The following table gives the mean nearest-neighbour distance and surface energy of 8 films with (110) faces. The values are results of PET-MAD-S 1.6 calculations carried out in UPET.

```
crystal        crystal structure    film  mean nearest-neighbour distance (Å)  surface energy (J/m²)
CaB6(110)                  Pm-3m   5.8 Å                               1.8302                  3.433
TiRu(110)              CsCl type   8.6 Å                               2.5797                  2.800
ScTaRu2(110)             Heusler   4.4 Å                               2.5630                  2.283
InN(110)               rock salt   6.6 Å                               2.2060                  1.729
PbSe(110)              rock salt  10.8 Å                               2.9657                  0.479
InAuSn(110)                 I4mm   7.0 Å                               2.8932                  0.428
CdSe(110)            zinc blende  11.0 Å                               2.6123                  0.366
Cs2SnCl6(110)              Fm-3m   3.7 Å                               2.6793                  0.145
```

On the whole, the mean nearest-neighbour distance is smaller where the surface energy is higher. The tendency fails for TiRu(110) relative to InN(110): the surface energy is higher for TiRu(110) (2.800 J/m², as against 1.729 J/m²), whereas the mean nearest-neighbour distance is larger (2.5797 Å, as against 2.2060 Å). PbSe(110) shows the largest mean nearest-neighbour distance in the table (2.9657 Å), CaB6(110) the smallest (1.8302 Å).